The table below gives the distance to the site's neighbours and change in volume per atom of 9 point defects in crystals that contain boron, calculated with rev-vdW-DF2 in VASP 6.6.1.

| crystal | crystal structure | defect | mean distance to neighbours (Å) | change in volume (%) |
|---|---|---|---|---|
| BN | P-6m2 | 25% Be, +1% biaxial strain in the (0001) plane | 1.4640 | −0.30 |
| AlBN2 | Cm | C-doped, cell of 32 atoms | 1.5432 | 1.37 |
| GaBS2 | P-6m2 | 25% C, −1.2% biaxial strain in the (0001) plane | 1.5618 | −0.83 |
| InB5N6 | Cm | 16.7% C | 1.5822 | 3.78 |
| BP | P-6m2 | O-doped, cell of 36 atoms | 1.5959 | −3.05 |
| GaBSbN | R3m | Zn-doped, cell of 28 atoms | 1.9379 | 3.01 |
| BAs | P-6m2 | 25% Ge | 1.9798 | −12.81 |
| BPS4 | I222 | 25% Ge, +2.4% biaxial strain in the (001) plane | 2.2275 | 0.25 |
| GaBP2 | R3m | Cd-doped, cell of 28 atoms | 2.4160 | 0.98 |

There is no clear connection between the change in volume per atom and the distance to the site's neighbours of these crystals. Among these crystals, InB5N6 with 16.7% C has the largest change in volume per atom (3.78 %) and BAs with 25% Ge the smallest (−12.81 %).